Table: volume per atom and density for crystals that contain bismuth

This table holds the volume per atom and density for 7 crystals that contain bismuth. None of it is measured: the numbers were computed with PBE, using Quantum ESPRESSO. Unlike the other columns, the mean atomic mass is simply worked out from the formula.

```json
[
  {"crystal": "BaLaBi", "structure": "Imm2", "mean atomic mass (u)": 161.7, "volume per atom (Å³)": 39.4, "density (g/cm³)": 6.808},
  {"crystal": "Hg2Bi", "structure": "cubic Laves", "mean atomic mass (u)": 203.4, "volume per atom (Å³)": 27.3, "density (g/cm³)": 12.392},
  {"crystal": "Li2Bi", "structure": "cubic Laves", "mean atomic mass (u)": 74.3, "volume per atom (Å³)": 21.3, "density (g/cm³)": 5.788},
  {"crystal": "CaBi2O4", "structure": "R3m", "mean atomic mass (u)": 74.6, "volume per atom (Å³)": 17.7, "density (g/cm³)": 6.994},
  {"crystal": "BiAsO4", "structure": "Cmmm", "mean atomic mass (u)": 58.0, "volume per atom (Å³)": 13.4, "density (g/cm³)": 7.202},
  {"crystal": "Sr2AlBiO6", "structure": "Fm-3m", "mean atomic mass (u)": 50.7, "volume per atom (Å³)": 13.0, "density (g/cm³)": 6.474},
  {"crystal": "TiBiO3", "structure": "R3m", "mean atomic mass (u)": 61.0, "volume per atom (Å³)": 12.9, "density (g/cm³)": 7.840}
]
```

Of all the entries, BaLaBi has the largest volume per atom, at 39.4 Å³, and TiBiO3 has the smallest, at 12.9 Å³. Crystals with a larger volume per atom tend to have a higher mean atomic mass as well, though this is a tendency and not a strict rule. Take BaLaBi (volume per atom 39.4 Å³, mean atomic mass 161.7 u) and Hg2Bi (volume per atom 27.3 Å³, mean atomic mass 203.4 u). The first has the larger volume per atom, but its mean atomic mass is lower, which goes against the trend.